Point defects in crystals that contain phosphorus with their computed change in volume per atom and distance to the site's neighbours

The table below lists the change in volume per atom and distance to the site's neighbours of 11 point defects in crystals that contain phosphorus. All values were calculated with MACE-MPA-0 in MACE.

| crystal | crystal structure | defect | change in volume (%) | mean distance to neighbours (Å) |
|---|---|---|---|---|
| CdSnP2 | R3m | 25% Te | 11.7 | 2.888 |
| Ga3InP4 | R3m | 25% S | 3.4 | 2.461 |
| AlP | zinc blende | 6.25% Te | 2.2 | 2.664 |
| NbP | I4_1md | Hf-doped, cell of 36 atoms | 0.7 | 2.558 |
| LaCo2P2 | I4/mmm | 10% Cl | 0.6 | 2.363 |
| Mg3P2 | Pn-3m | 6.25% Se | 0.6 | 2.766 |
| Al3In3As5P | P3m1 | Zn-doped, cell of 36 atoms | 0.5 | 2.524 |
| Mg2InPN4 | Pmn2_1 | Hg-doped, cell of 64 atoms | 0.4 | 2.328 |
| Al5GaSbAs3P2 | Cm | 6.67% Zn | 0.2 | 2.503 |
| In2PN | P-4m2 | Sn-doped, cell of 32 atoms | 0.1 | 2.344 |
| GaB4P2N3 | R3m | Al-doped, cell of 40 atoms | −0.3 | 1.853 |

By and large, the distance to the site's neighbours and the change in volume per atom rise together here: where the distance to the site's neighbours is larger, the change in volume per atom is usually larger too. A case that breaks the pattern is Mg3P2 with 6.25% Se. Its distance to the site's neighbours of 2.766 Å is larger than the 2.461 Å of Ga3InP4 with 25% S, and yet its change in volume per atom, at 0.6 %, is smaller than the 3.4 % of Ga3InP4 with 25% S. Of all entries, CdSnP2 with 25% Te has the largest change in volume per atom (11.7 %) and Al-doped GaB4P2N3 has the smallest change in volume per atom (−0.3 %).